**A table of maximum shift of a host atom and outward shift of the neighbours for point defects in crystals that contain nickel**

For 9 point defects in crystals that contain nickel, maximum shift of a host atom and outward shift of the neighbours were computed with LAMMPS at the EAM level and are collected below.

```json
[
  {"crystal": "CoNi3", "crystal structure": "I4/mmm", "defect": "Ni-on-Co antisite, cell of 32 atoms", "max. shift of a host atom (Å)": 0.0, "mean outward shift of neighbours (Å)": 0.00},
  {"crystal": "Zr2Ni", "crystal structure": "I4/mcm", "defect": "Ni vacancy, cell of 23 atoms", "max. shift of a host atom (Å)": 0.0, "mean outward shift of neighbours (Å)": -0.03},
  {"crystal": "Fe3Ni5Pt4", "crystal structure": "Cmmm", "defect": "Fe-on-Ni antisite (next to 4 Fe, 6 Ni and 2 Pt), cell of 24 atoms", "max. shift of a host atom (Å)": 0.0, "mean outward shift of neighbours (Å)": 0.00},
  {"crystal": "FeNiPt2", "crystal structure": "P4/mmm", "defect": "Ni vacancy, cell of 31 atoms", "max. shift of a host atom (Å)": 0.1, "mean outward shift of neighbours (Å)": -0.03},
  {"crystal": "Fe2Co2NiPt", "crystal structure": "P4mm", "defect": "Co vacancy (13-fold site), cell of 23 atoms", "max. shift of a host atom (Å)": 0.1, "mean outward shift of neighbours (Å)": -0.05},
  {"crystal": "CoNi9Pd2", "crystal structure": "P4/mmm", "defect": "Pd-on-Ni antisite (site 2 of 4), cell of 48 atoms", "max. shift of a host atom (Å)": 0.0, "mean outward shift of neighbours (Å)": 0.04},
  {"crystal": "FeNi3", "crystal structure": "I4/mmm", "defect": "Ni vacancy (site 2 of 2), cell of 31 atoms", "max. shift of a host atom (Å)": 0.0, "mean outward shift of neighbours (Å)": -0.02},
  {"crystal": "Fe3Ni", "crystal structure": "Fm-3m", "defect": "Fe vacancy (next to 4 Fe and 4 Ni), cell of 31 atoms", "max. shift of a host atom (Å)": 0.1, "mean outward shift of neighbours (Å)": -0.08},
  {"crystal": "Fe2Ni3Pt3", "crystal structure": "P-4m2", "defect": "Fe vacancy (next to 8 Ni and 4 Pt), −2% biaxial strain in the (001) plane, cell of 31 atoms", "max. shift of a host atom (Å)": 0.1, "mean outward shift of neighbours (Å)": -0.03}
]
```

In general, outward shift of the neighbours falls as maximum shift of a host atom rises in this set. Among all entries, the Pd-on-Ni antisite in CoNi9Pd2 has the largest outward shift of the neighbours at 0.04 Å, while the Fe vacancy in Fe3Ni has the smallest at -0.08 Å. Crystals that contain iron (6 in total) have a mean outward shift of the neighbours of -0.04 Å, against 0.00 Å for the others.